For this exercise, the band gaps of 6 crystals of space group R-3m were calculated with LDA, using Quantum ESPRESSO 7.5, and collected in the table below. The structures used here had first been relaxed with a different method, rVV10. The mean atomic mass needed no calculation of the kind described above, since it followed from the formula alone.

| crystal | band gap (eV) | mean atomic mass (u) |
|---|---|---|
| PbBr2 | 2.269 | 122.3 |
| PbS2 | 0.000 | 90.4 |
| CdCl2 | 2.922 | 61.1 |
| SnS2 | 0.880 | 60.9 |
| ZnCl2 | 3.644 | 45.4 |
| MgCl2 | 4.982 | 31.7 |

When the crystals were compared by mean atomic mass and by band gap, a higher mean atomic mass was mostly matched by a smaller band gap. This did not hold for PbBr2 and PbS2. Although the mean atomic mass was higher for PbBr2 (122.3 u) than for PbS2 (90.4 u), the band gap of PbBr2 (2.269 eV) was larger than that of PbS2 (0.000 eV). With a mean atomic mass of 61.1 u, CdCl2 was close to SnS2 at 60.9 u. Their band gaps, however, were clearly apart, at 2.922 eV and 0.880 eV.